For 6 crystals that contain lead, the table gives the density and mean nearest-neighbour distance. These are calculated values, obtained with r2SCAN-L in VASP 6.6.1. The mean atomic mass column is read off the formula of each crystal and was not calculated.

| crystal | structure | density (g/cm³) | mean atomic mass (u) | mean nearest-neighbour distance (Å) |
|---|---|---|---|---|
| GePbP2 | I-42d | 5.937 | 85 | 2.49 |
| Ga2CdPbAs4 | I-42m | 5.952 | 95 | 2.54 |
| PbS | rock salt | 7.428 | 120 | 2.99 |
| PbSe | Cmcm | 7.892 | 143 | 3.11 |
| Pb2TeSe | Pmma | 7.819 | 155 | 3.21 |
| PbTe | Cmcm | 7.807 | 167 | 3.29 |

The density ranges from 5.937 g/cm³ for GePbP2 up to 7.892 g/cm³ for PbSe. As a rule of thumb, a higher density goes with a larger mean nearest-neighbour distance in this table, with some exceptions. One exception: PbSe has a higher density than PbTe (7.892 g/cm³ against 7.807 g/cm³), while its mean nearest-neighbour distance is smaller (3.11 Å against 3.29 Å).